Using Elk with WC, we computed the band gaps for a set of 8 crystals that contain oxygen, listed in the table that follows. All calculations start from structures relaxed earlier with HSE06. Unlike the other columns, the mean atomic mass is taken straight from the formula.

| crystal | mean atomic mass (u) | band gap (eV) |
|---|---|---|
| WO3 (ReO3 type) | 57.96 | 0.61 |
| CeO2 (fluorite) | 57.37 | 2.01 |
| SnO2 (fluorite) | 50.24 | 0.31 |
| Bi2SeO2 (I4/mmm) | 105.79 | 0.40 |
| Nb2O5 (C2/m) | 37.97 | 2.33 |
| ScAuO2 (R-3m) | 68.48 | 1.85 |
| LaAlO3 (cubic perovskite) | 42.78 | 3.46 |
| LiScO2 (R-3m) | 20.97 | 3.80 |

The mean atomic mass and the band gap pull in opposite directions. A higher mean atomic mass usually means a smaller band gap. Compare ScAuO2 with SnO2: the mean atomic mass is higher for ScAuO2 (68.48 u against 50.24 u), while the band gap is larger (1.85 eV against 0.31 eV). At the top of the range, the band gap of LiScO2 is largest, at 3.80 eV. At the bottom sits SnO2, with 0.31 eV. Close in mean atomic mass (57.96 u and 57.37 u), WO3 and CeO2 still end up well apart in band gap (0.61 eV and 2.01 eV).